The table below collects the ionisation energy and minimum direct gap for 10 films that contain potassium. Every value comes from a PBE0@PBE calculation carried out in GPAW 26.7.0. Structural relaxation was done in a separate, earlier step with PBEsol, and the values here were computed on the resulting structures.

```
crystal,crystal structure,film,ionisation energy (eV),minimum direct gap (eV)
CsK3Tl2Br6(11-20),–,"7 Å, Tl at the surface",6.776,5.1
KLiZnS2(100),I-4m2,3.9 Å,5.968,4.4
K2S3(100),Cmc2_1,3.6 Å,5.870,3.7
KCl(001),rock salt,18.7 Å,7.666,7.1
K2PtH4(100),I4/mmm,14.2 Å,6.353,4.5
CsRb2K3Br6(11-20),–,"7 Å, Rb at the surface",6.917,5.8
K4ZnAs2(11-20),R-3m,5.7 Å,2.914,1.7
CsKBr2(11-20),–,"7 Å, Cs at the surface",6.717,5.7
K2SeBr2O5(11-20),–,"12 Å, Se at the surface",6.950,4.2
Rb2K3Cl5(010),C2/m,8.0 Å,6.867,6.2
```

Among the crystals listed, the highest ionisation energy belongs to KCl(001) (7.666 eV) and the lowest ionisation energy to K4ZnAs2(11-20) (2.914 eV). Across the table, crystals with a larger minimum direct gap tend to have a higher ionisation energy as well, although the trend is not strict. One departure from this trend is CsKBr2(11-20): its minimum direct gap of 5.7 eV is larger than that of K2SeBr2O5(11-20) (4.2 eV), yet its ionisation energy, 6.717 eV, is lower than the 6.950 eV of K2SeBr2O5(11-20).